Listed below are the calculated maximum shift of a host atom and defect formation energy of 10 point defects in crystals that contain cobalt. The calculations were done with r2SCAN in VASP.

```
crystal   crystal structure                                                       defect  max. shift of a host atom (Å)  defect formation energy (eV)
VAlFeCo               F-43m                          Co-on-Fe antisite, cell of 32 atoms                          0.022                         -0.53
Al5Co2             P6_3/mmc  Co-on-Al antisite (next to 8 Al and 4 Co), cell of 28 atoms                          0.125                          0.33
AlCo              CsCl type                                 Co vacancy, cell of 31 atoms                          0.064                          1.37
Zn2Co3O8             P6_3mc                          Zn-on-Co antisite, cell of 26 atoms                          0.179                          1.87
Co4Si3Ge                 R3                                 Si vacancy, cell of 31 atoms                          0.115                          1.88
CoNiSi4              P4/mmm                                 Co vacancy, cell of 23 atoms                          0.221                          3.21
CoSb3                  Im-3                          Sb-on-Co antisite, cell of 32 atoms                          0.329                          3.22
CoSbS                 P2_13                                  S vacancy, cell of 23 atoms                          0.362                          3.25
ZrCoBi         half-Heusler                          Zr-on-Co antisite, cell of 24 atoms                          0.243                          5.17
Ta2CoO6            P4_2/mnm                    O vacancy (site 1 of 2), cell of 35 atoms                          0.278                          6.08
```

Among the crystals in the table, the O vacancy in Ta2CoO6 has the highest defect formation energy (6.08 eV) and the Co-on-Fe antisite in VAlFeCo has the lowest defect formation energy (-0.53 eV). Looking down the table, one sees that the maximum shift of a host atom mostly follows the defect formation energy: crystals with a higher defect formation energy usually have a larger maximum shift of a host atom. The Zr-on-Co antisite in ZrCoBi is an exception to this trend: its defect formation energy is higher than that of the Sb-on-Co antisite in CoSb3 (5.17 eV against 3.22 eV), yet its maximum shift of a host atom is smaller (0.243 Å against 0.329 Å). The tendency is broken again by the O vacancy in Ta2CoO6 and the S vacancy in CoSbS. For the O vacancy in Ta2CoO6 we find a higher defect formation energy than for the S vacancy in CoSbS, namely 6.08 eV against 3.25 eV, and yet a maximum shift of a host atom of 0.278 Å, which is smaller than the 0.362 Å found for the S vacancy in CoSbS. For the 3 crystals that contain aluminium, the mean defect formation energy comes to 0.39 eV. The other crystals give a mean of 3.53 eV. Although the defect formation energy of the Co vacancy in CoNiSi4 (3.21 eV) is close to that of the S vacancy in CoSbS (3.25 eV), the two differ clearly in maximum shift of a host atom, with 0.221 Å and 0.362 Å.

Each defect is neutral, and its energy is computed for atoms exchanged with the pure elements.